For 7 crystals of space group P31m we have calculated the net spin moment per atom and lattice parameter c with PBEsol, and the runs were done in the unnamed plane-wave code. The results are tabulated below.

| crystal | net moment per atom (μB) | c (Å) |
|---|---|---|
| Y3Ti5CdSi6 | 0.3 | 6.96 |
| Eu3Zn6As5P | 1.4 | 6.87 |
| Eu3Zn6AsP5 | 1.4 | 6.75 |
| Fe3Co3NiPd2 | 1.6 | 6.23 |
| Fe3Co3Ni2Pd | 1.6 | 6.19 |
| MgCd3Co2O6 | 0.5 | 5.63 |
| MgCd3Cu2O6 | 0.2 | 5.59 |

Of the crystals listed, 3 contain cadmium. Their mean net spin moment per atom is 0.3 μB, whilst the others come to 1.5 μB. Sorting by lattice parameter c does not bring the net spin moment per atom into any recognisable order here.